Results for crystals that contain antimony: elastic constant C33, mean nearest-neighbour distance, elastic constant C12 and Young's modulus

The table lists the calculated elastic constant C33, mean nearest-neighbour distance, elastic constant C12 and Young's modulus of 10 crystals that contain antimony. All values were obtained with PBEsol in VASP 6.6.1.

| crystal | C33 (GPa) | mean nearest-neighbour distance (Å) | C12 (GPa) | Young's modulus (GPa) |
|---|---|---|---|---|
| TlSbO3 (R-3) | 13.98 | 2.1155 | 62.4 | 49.50 |
| In4SbP3 (I-42m) | 83.88 | 2.5810 | 46.5 | 73.87 |
| AlGa2In2Sb5 (R3m) | 91.13 | 2.6870 | 32.1 | 62.31 |
| NaCdSb (P4/nmm) | 49.90 | 3.0179 | 9.9 | 33.13 |
| CsZnSb (P-6m2) | 39.06 | 3.0636 | 23.8 | 43.03 |
| Ga2SbP (P3m1) | 144.73 | 2.4343 | 41.4 | 91.76 |
| CdSnSb2 (P3m1) | 69.66 | 2.7857 | 43.1 | 30.11 |
| Al7Sb2As2P3 (R3m) | 139.27 | 2.4370 | 44.1 | 95.46 |
| CdSiSb2 (I-42d) | 68.78 | 2.6428 | 39.6 | 62.91 |
| SrCd2SbP (P3m1) | 78.09 | 2.8143 | 36.2 | 64.63 |

The elastic constants C12 and mean nearest-neighbour distances in the table are broadly anticorrelated: crystals with a higher elastic constant C12 mostly show a smaller mean nearest-neighbour distance. An exception to this trend is In4SbP3: its elastic constant C12 is higher than that of Ga2SbP (46.5 GPa vs 41.4 GPa), yet its mean nearest-neighbour distance is larger (2.5810 Å vs 2.4343 Å).

A further exception is found for CdSnSb2 and CdSiSb2: CdSnSb2 has the higher elastic constant C12 of the two (43.1 GPa against 39.6 GPa), yet its mean nearest-neighbour distance (2.7857 Å) is larger than that of CdSiSb2 (2.6428 Å). The largest mean nearest-neighbour distance in the table is found for CsZnSb, at 3.0636 Å, and the smallest for TlSbO3, at 2.1155 Å.